**Table of longitudinal speed of sound and bulk modulus for elemental crystals**

This entry lists 11 elemental crystals together with their longitudinal speed of sound and bulk modulus, which I obtained from rev-vdW-DF2 calculations in CP2K 2026.2.

```
crystal  structure  longitudinal speed of sound (km/s)  bulk modulus (GPa)
C             Ia-3                              17.343                 383
Tc             fcc                               6.654                 309
Al             fcc                               6.339                  73
Re             fcc                               5.505                 379
W              bcc                               5.198                 312
Nb             bcc                               4.968                 177
Ge         diamond                               4.728                  57
Ta             bcc                               4.127                 199
Hf             fcc                               3.555                 104
Sn         diamond                               3.353                  33
Sr             hcp                               2.799                  12
```

I see the bulk modulus and the longitudinal speed of sound rising together in most cases: a crystal with a higher bulk modulus usually has a higher longitudinal speed of sound. Ta does not fit this: its bulk modulus is higher than that of Al (199 GPa against 73 GPa), yet its longitudinal speed of sound is lower (4.127 km/s against 6.339 km/s). Re and Tc likewise break the pattern. Of the two, Re has the higher bulk modulus, 379 GPa against 309 GPa for Tc. Even so, the longitudinal speed of sound I obtained for Re, 5.505 km/s, is lower than the 6.654 km/s of Tc. In this set the longitudinal speed of sound is lowest for Sr (2.799 km/s) and highest for C (17.343 km/s). The bulk modulus hardly differs between C (383 GPa) and Re (379 GPa), while the longitudinal speed of sound does, 17.343 km/s against 5.505 km/s.